The maximum atomic spin moment and density of states near the Fermi level of 6 point defects in crystals that contain oxygen were computed with PBE in Quantum ESPRESSO 7.5. The table collects the results.

| crystal | crystal structure | defect | max. spin moment of an atom (μB) | DOS within 0.4 eV of the Fermi level (states/eV per atom) |
|---|---|---|---|---|
| CoO | R-3m | H interstitial, cell of 29 atoms | 2.307 | 0.8 |
| V2O3 | R-3c | O vacancy, cell of 39 atoms | 1.114 | 0.9 |
| VO2 | rutile | 12.5% Cr | 0.784 | 0.6 |
| Li3Cu2O4 | C2/m | 16.7% Ni | 0.288 | 0.4 |
| CaIrO3 | Cmcm | O vacancy (4-fold site), cell of 29 atoms | 0.274 | 0.5 |
| TiVO4 | Cmmm | Ti vacancy, +1% biaxial strain in the (001) plane, cell of 23 atoms | 0.000 | 0.1 |

The maximum atomic spin moment ranges from 0.000 μB for the Ti vacancy in TiVO4 to 2.307 μB for the H interstitial in CoO. Where the density of states near the Fermi level is higher, the maximum atomic spin moment is usually larger too. The tendency does not hold for the O vacancy in V2O3 and the H interstitial in CoO. Although the density of states near the Fermi level of the O vacancy in V2O3 is higher (0.9 states/eV per atom against 0.8 states/eV per atom), its maximum atomic spin moment is smaller (1.114 μB against 2.307 μB).